Calculated with HSE03 in VASP 6.6.1, the net spin moments per atom of 17 crystals of four elements are collected in the table below. Structures used here come from an earlier relaxation with PBE. Mean atomic masses in the table follow directly from the formulas and are not results of the calculations.

```
crystal,mean atomic mass (u),net moment per atom (μB)
Na2PrTe2F (Cmmm),77,0.333
TaFePb2O6 (Fm-3m),75,0.500
FeRuBi2O6 (C2/m),67,0.604
Fe2SnPbO6 (R3),53,0.000
ZrFe2PbO6 (R3),51,0.000
YCr2BiO6 (R3),50,0.600
FeRuSb2O6 (C2/m),50,0.600
CoNi2WO6 (R3),46,0.300
TaNb2VO8 (Cmmm),45,0.316
GaInCuO4 (R3m),45,0.143
Co2WMoO8 (P2),44,0.500
LaYCr2O6 (R3),43,0.000
MnZnSO (P3m1),42,1.250
GaFeAs2O6 (R3m),37,0.500
AlGaFeF9 (P3m1),27,0.417
Li4CoCuO4 (P2/m),21,0.200
Li4MnCuO4 (P2/m),21,0.400
```

No clear link between the mean atomic mass and the net spin moment per atom appears among these crystals.